Formation energy and volume per atom of crystals of three elements

For this exercise we take 14 crystals of three elements and tabulate their formation energy and volume per atom, values that were calculated with PBEsol using VASP. The mean atomic mass is fixed by the formula, so it is not among the calculated results.

| crystal | formation energy (eV/atom) | volume per atom (Å³) | mean atomic mass (u) |
|---|---|---|---|
| HfTiN2 (P3m1) | -1.9425 | 10.363 | 63.59 |
| Sc3AlN4 (R-3m) | -1.8651 | 10.475 | 27.23 |
| GaI3O9 (P6_3) | -0.7845 | 14.136 | 45.72 |
| AlCuS2 (R3m) | -0.7341 | 18.226 | 38.66 |
| ZrGeN2 (P4/mmm) | -0.6808 | 11.827 | 47.97 |
| Sn2SeS (Cm) | -0.4681 | 24.757 | 87.11 |
| MgHg2Se3 (Immm) | -0.4418 | 22.334 | 110.40 |
| In2SnSe4 (I-4m2) | -0.3847 | 25.619 | 94.89 |
| GeSnS2 (Cmc2_1) | -0.3545 | 22.169 | 63.86 |
| TiNbCo4 (R-3m) | -0.2778 | 11.938 | 62.75 |
| In12FeOs3 (Amm2) | 0.0219 | 21.872 | 125.27 |
| InCN2 (P6_3/mmc) | 0.1353 | 14.156 | 38.71 |
| Cu3Hg3P4 (P-43m) | 0.2231 | 18.719 | 91.63 |
| VBC2 (P6_3mc) | 0.4188 | 8.783 | 21.44 |

Of all the crystals in the table, In2SnSe4 has the largest volume per atom, 25.619 Å³, and VBC2 the smallest, 8.783 Å³. There is a general tendency for the volume per atom to be larger in crystals whose mean atomic mass is higher, even if not every pair follows it. One exception is HfTiN2 compared with AlCuS2. Its mean atomic mass of 63.59 u exceeds the 38.66 u of AlCuS2, while its volume per atom of 10.363 Å³ is smaller than the 18.226 Å³ of AlCuS2. A second exception appears when In12FeOs3 is compared with Sn2SeS. In12FeOs3 has the higher mean atomic mass (125.27 u against 87.11 u), yet its volume per atom of 21.872 Å³ is smaller than the 24.757 Å³ found for Sn2SeS. A similar mean atomic mass does not guarantee a similar volume per atom. For HfTiN2 and GeSnS2 the mean atomic mass is 63.59 u and 63.86 u, but the volume per atom is 10.363 Å³ and 22.169 Å³.